For 19 crystals that contain silicon we compute the minimum optical phonon frequency, minimum direct gap and maximum zone-centre phonon frequency without LO shift with PBEsol in the unnamed code. The table gives the values.

```
crystal	min. optical phonon at Γ (cm⁻¹)	minimum direct gap (eV)	max. phonon at Γ, no LO shift (cm⁻¹)
Si14GeSn (P-42m)	81.5	0.202	492
SiSn (P6_3mc)	34.9	0.327	347
CrSi2 (P6_422)	205.4	0.530	483
Si5Ge7 (C2)	80.6	0.560	460
SiSnPb2P4 (I-4)	31.4	0.564	467
Si7Ge (Cm)	90.0	0.820	501
CdSiAsP (I2_12_12_1)	52.5	1.117	458
CdSiP2 (I-42d)	63.9	1.241	476
Si5Ge (P3m1)	82.1	1.373	497
TiSiO4 (P2_1/c)	-87.0	1.488	846
TiSi3O8 (Cmmm)	136.3	1.747	896
Zn4SiGeO8 (I-4)	93.0	2.416	877
TiSiO4 (P-3m1)	-160.9	3.332	1120
MgTa2SiO8 (P2)	114.0	3.663	855
In2SiF6 (Fm-3m)	38.8	3.675	694
La2CdSiO6 (R-3)	91.6	4.137	713
Si3N4 (I-43d)	272.7	4.138	921
Sc2TiSiO7 (Cm)	139.7	4.192	991
HfSiO4 (F-43m)	49.4	4.907	1062
```

TiSiO4 (P-3m1) gives the highest maximum zone-centre phonon frequency without LO shift, 1120 cm⁻¹. At the other end, SiSn gives 347 cm⁻¹. The table shows a tendency for the maximum zone-centre phonon frequency without LO shift to increase with the minimum direct gap. A comparison of CdSiAsP and Si14GeSn runs against this tendency. CdSiAsP has the larger minimum direct gap of the two (1.117 eV against 0.202 eV), while its maximum zone-centre phonon frequency without LO shift (458 cm⁻¹) is lower than that of Si14GeSn (492 cm⁻¹).

A negative value in the frequency column marks an imaginary mode. Where such a mode appears, the structure does not remain stable in this form.